Below are 7 point defects in crystals that contain carbon with their maximum atomic spin moment and maximum gap near the Fermi level. All values were calculated with SCAN using VASP 6.6.1. The structures used here come from an earlier relaxation with r2SCAN.

| crystal | crystal structure | defect | max. spin moment of an atom (μB) | max. gap near the Fermi level (eV) |
|---|---|---|---|---|
| Sc4C3 | I-43d | Pb-doped, cell of 28 atoms | 0.1 | 0.614 |
| HfSiC2 | R3m | Ta-doped, cell of 28 atoms | 0.1 | 1.362 |
| CaH2CClO3 | C2/m | La-doped, cell of 32 atoms | 0.2 | 3.238 |
| Si6GeC5 | P31m | 5.56% Bi | 0.2 | 0.593 |
| SiCO4 | P2_1 | Al-doped, cell of 24 atoms | 0.2 | 6.540 |
| C | diamond | Cl-doped, cell of 54 atoms | 0.3 | 1.276 |
| SiC | wurtzite | Si vacancy, cell of 35 atoms | 0.4 | 1.210 |

Sorting by maximum atomic spin moment doesn't bring the maximum gap near the Fermi level into any clear order here. The largest maximum gap near the Fermi level in the table belongs to Al-doped SiCO4, at 6.540 eV, and the smallest maximum gap near the Fermi level belongs to Si6GeC5 with 5.56% Bi, at 0.593 eV.